### Substitution energy and distance to the site's neighbours for point defects in crystals that contain phosphorus

I ran SevenNet-l3i5 calculations in SevenNet 0.13.0 for 11 point defects in crystals that contain phosphorus, and the table gives the resulting substitution energy and distance to the site's neighbours.

| crystal | crystal structure | defect | substitution energy (eV) | mean distance to neighbours (Å) |
|---|---|---|---|---|
| AlInSbP | R3m | Sn-doped, cell of 28 atoms | 0.808 | 2.77 |
| Mg4P2Se | P4/mmm | Cl-doped, cell of 28 atoms | -0.775 | 2.71 |
| Li2FeCoP2 | P-4m2 | Ni-doped, cell of 24 atoms | 0.692 | 2.67 |
| InP | wurtzite | As-doped, cell of 36 atoms | -0.109 | 2.65 |
| Al4As3P | Pmm2 | Cd-doped, cell of 32 atoms | 0.915 | 2.65 |
| In4AsP3 | Cm | Sn-doped, cell of 32 atoms | 0.475 | 2.62 |
| MgGeP2 | I-42d | As-doped, cell of 32 atoms | 0.125 | 2.53 |
| Al3AsP2 | P3m1 | Ti-doped, cell of 24 atoms | -0.006 | 2.42 |
| Al4AsP3 | R3m | Ge-doped, cell of 32 atoms | 1.355 | 2.41 |
| Al4Ga3P7 | R3m | Zn-doped, cell of 42 atoms | 0.412 | 2.39 |
| NiPS | P2_13 | Se-doped, cell of 24 atoms | 0.183 | 2.36 |

Se-doped NiPS shows the smallest distance to the site's neighbours (2.36 Å), and Sn-doped AlInSbP the largest (2.77 Å). In this set of crystals, the distance to the site's neighbours and the substitution energy do not appear to be related in any clear way.

The 3 crystals that contain indium have a mean distance to the site's neighbours of 2.68 Å, against 2.52 Å for the others. Ti-doped Al3AsP2 and Ge-doped Al4AsP3 have nearly the same distance to the site's neighbours (2.42 Å and 2.41 Å), but clearly different substitution energies (-0.006 eV and 1.355 eV). Only neutral defects are considered here, and the energies assume exchange of atoms with the pure elements.